This entry records the density of states near the Fermi level and Fermi velocity of 14 crystals of three elements. The values came from v2-sregTM calculations run in VASP 6.6.1. The calculations started from structures already relaxed with r2SCAN. Mean atomic masses were taken from the formulas, not from the calculations.

| crystal | mean atomic mass (u) | DOS within 0.2 eV of the Fermi level (states/eV per atom) | mean Fermi velocity (×10⁵ m/s) |
|---|---|---|---|
| TiAlCo2 (P4/mmm) | 48.18 | 0.738 | 2.7 |
| Ti2AlMo (Heusler) | 54.67 | 0.694 | 3.2 |
| Ti2NiMo (Heusler) | 62.59 | 0.523 | 3.4 |
| TiAlPt2 (P4/mmm) | 116.25 | 0.739 | 3.5 |
| Ti2CuMo (Heusler) | 63.81 | 0.794 | 3.6 |
| In2AsN (R3m) | 79.64 | 0.170 | 3.6 |
| Ti2RuMo (Heusler) | 73.19 | 0.984 | 4.7 |
| TiAlCu2 (P4/mmm) | 50.49 | 0.532 | 5.4 |
| TiAlAg2 (P4/mmm) | 72.65 | 0.546 | 5.5 |
| NiPd2Sn (Heusler) | 97.56 | 0.584 | 5.9 |
| AgPtBi2 (P-3m1) | 180.23 | 0.354 | 7.7 |
| LiPd2Sn (Heusler) | 84.62 | 0.399 | 8.7 |
| AgPd2Sn (Heusler) | 109.86 | 0.382 | 9.4 |
| AuPd2Sn (Heusler) | 132.13 | 0.384 | 9.5 |

Crystals with a higher mean atomic mass mostly had a higher Fermi velocity as well. TiAlPt2 and TiAlAg2 were one exception. Although TiAlPt2 had the higher mean atomic mass (116.25 u, against 72.65 u for TiAlAg2), its Fermi velocity of 3.5 ×10⁵ m/s was lower than the 5.5 ×10⁵ m/s of TiAlAg2. Averaged over the 4 crystals that contain palladium, the Fermi velocity was 8.4 ×10⁵ m/s, against 4.3 ×10⁵ m/s for the rest. AuPd2Sn came out with the highest Fermi velocity (9.5 ×10⁵ m/s), while TiAlCo2 had the lowest Fermi velocity (2.7 ×10⁵ m/s).